**Data memo: density and mean nearest-neighbour distance of crystals of three elements**

Calculations with PBEsol in the unnamed code gave the density and mean nearest-neighbour distance shown below for 9 crystals of three elements. Mean atomic mass is derived from the formula, not from the calculations.

<table>
<tr><th>crystal</th><th>structure</th><th>mean atomic mass (u)</th><th>density (g/cm³)</th><th>mean nearest-neighbour distance (Å)</th></tr>
<tr><td>Zr2TeSe</td><td>Amm2</td><td>97</td><td>7.595</td><td>2.7673</td></tr>
<tr><td>In2Au3Sb5</td><td>R3m</td><td>143</td><td>7.724</td><td>2.6842</td></tr>
<tr><td>ZrCo2Pt2</td><td>I4/mmm</td><td>120</td><td>12.971</td><td>2.5556</td></tr>
<tr><td>BaCo2Ge2</td><td>I4/mmm</td><td>80</td><td>7.074</td><td>2.5090</td></tr>
<tr><td>ZnNi2Si</td><td>Heusler</td><td>53</td><td>7.894</td><td>2.4331</td></tr>
<tr><td>TaVSe5</td><td>Pm</td><td>90</td><td>5.365</td><td>2.3799</td></tr>
<tr><td>YH2F</td><td>P6/mmm</td><td>27</td><td>3.352</td><td>2.1813</td></tr>
<tr><td>WMo5N6</td><td>C2/m</td><td>62</td><td>10.549</td><td>2.1530</td></tr>
<tr><td>YB2C2</td><td>P4/mbm</td><td>27</td><td>4.484</td><td>1.7459</td></tr>
</table>

Zr2TeSe has the largest mean nearest-neighbour distance in the table, 2.7673 Å, and YB2C2 the smallest, 1.7459 Å. As a rule, the mean nearest-neighbour distance is larger for the crystals whose mean atomic mass is higher. In2Au3Sb5 departs from the tendency relative to Zr2TeSe: a higher mean atomic mass (143 u against 97 u) with a smaller mean nearest-neighbour distance (2.6842 Å against 2.7673 Å).